## Minimum direct gaps in a set of crystals of two elements

To get a feel for how such data can be read, we start from a table of 8 crystals of two elements. Their minimum direct gaps were calculated with revPBE in FLEUR. For these calculations we started from crystal structures that had been relaxed with PBE. The values of mean atomic mass are not outcomes of the calculations but follow from the formula of each crystal.

| crystal | structure | mean atomic mass (u) | minimum direct gap (eV) |
|---|---|---|---|
| Si3N4 | P6_3/m | 20.04 | 4.52 |
| Al2O3 | C2/m | 20.39 | 4.84 |
| TiO2 | fluorite | 26.62 | 1.82 |
| Al2S3 | R-3c | 30.03 | 2.80 |
| HfO2 | rutile | 70.16 | 4.00 |
| AgCl | zinc blende | 71.66 | 1.47 |
| AgBr | zinc blende | 93.89 | 1.30 |
| AgI | zinc blende | 117.39 | 1.49 |

There is a clear inverse trend between the mean atomic mass and the minimum direct gap. On the whole, the crystals with a higher mean atomic mass show a smaller minimum direct gap. The comparison of HfO2 with TiO2 goes against the trend. Although HfO2 has the higher mean atomic mass of the two, 70.16 u rather than 26.62 u, its minimum direct gap is larger: 4.00 eV against 1.82 eV. In AgCl 1.47 eV, AgBr 1.30 eV, AgI 1.49 eV, one element is exchanged for the next member of its group, yet the minimum direct gap follows no single direction along the series. The mean minimum direct gap is 1.42 eV for the 3 crystals that contain silver and 3.60 eV for the crystals that remain. Reading down the column, we find that the minimum direct gap is largest for Al2O3, at 4.84 eV, and smallest for AgBr, at 1.30 eV.